## Density of states near the Fermi level, density and Fermi velocity of crystals of two elements, calculated values

Here are the density of states near the Fermi level, density and Fermi velocity of 15 crystals of two elements. None of these values is taken from experiment: each comes from my own PBEsol calculation in VASP.

| crystal | structure | DOS within 0.2 eV of the Fermi level (states/eV per atom) | density (g/cm³) | mean Fermi velocity (×10⁵ m/s) |
|---|---|---|---|---|
| TmMg3 | Cu3Au type | 2.93 | 4.0 | 1.5 |
| TiRh | P4/nmm | 1.17 | 8.4 | 3.0 |
| Nb3W | R-3m | 1.09 | 11.4 | 5.7 |
| ThBi | R-3m | 1.06 | 12.2 | 5.4 |
| Fe3Pt | R-3m | 0.92 | 11.9 | 3.0 |
| FeCu | WC type | 0.80 | 8.8 | 3.8 |
| VCu2 | Immm | 0.76 | 8.3 | 2.6 |
| NiSb | P6_3/mmc | 0.70 | 7.3 | 5.6 |
| CaZn2 | P6/mmm | 0.66 | 4.5 | 6.2 |
| LiNb | CsCl type | 0.64 | 5.6 | 4.9 |
| CuTe | rock salt | 0.49 | 8.1 | 9.6 |
| NbC | zinc blende | 0.49 | 6.3 | 5.5 |
| PtSi | zinc blende | 0.40 | 9.6 | 9.6 |
| LiZn | R-3m | 0.33 | 4.2 | 9.7 |
| AlAu2 | I4/mmm | 0.24 | 14.5 | 11.5 |

I looked for a connection between the density and the Fermi velocity but see none that is clear.